The table below lists minimum direct gap, formation energy and maximum zone-centre phonon frequency without LO shift for 11 crystals that contain selenium. These are calculated values, obtained with rev-vdW-DF2 using VASP. The mean atomic mass column comes from the chemical formula alone, not from the calculations.

```
crystal,structure,minimum direct gap (eV),formation energy (eV/atom),mean atomic mass (u),"max. phonon at Γ, no LO shift (cm⁻¹)"
B2SeC,P3m1,3.32,0.25,28.15,952.5
P2Te2Se,R-3m,0.38,0.09,79.22,314.8
Sn2H2Se,C2/m,0.99,0.01,63.68,1254.0
ZnHgSe2,P-3m1,0.25,-0.26,105.98,182.8
PdPtSe2S2,P2_1,0.74,-0.30,87.26,360.6
Pb4TeSeS2,Pmm2,0.44,-0.49,137.44,231.0
CrSe2,P6_3/mmc,0.72,-0.49,69.98,394.4
ZnSnSeS,R3m,0.90,-0.51,73.78,323.5
Al2TeSe,R3m,1.17,-0.53,65.13,434.4
Pb2SeS,Amm2,0.89,-0.57,131.36,203.8
Mo2TeSeS2,P3m1,1.20,-0.71,77.10,420.2
```

On the whole, the maximum zone-centre phonon frequency without LO shift goes down as the mean atomic mass goes up: where the mean atomic mass is higher, the maximum zone-centre phonon frequency without LO shift is usually lower. Pb4TeSeS2 and ZnHgSe2 are a case where the trend breaks. Although Pb4TeSeS2 has the higher mean atomic mass, at 137.44 u versus 105.98 u, its maximum zone-centre phonon frequency without LO shift is higher, at 231.0 cm⁻¹ versus 182.8 cm⁻¹. The maximum zone-centre phonon frequency without LO shift is highest for Sn2H2Se, with 1254.0 cm⁻¹, and lowest for ZnHgSe2, with 182.8 cm⁻¹.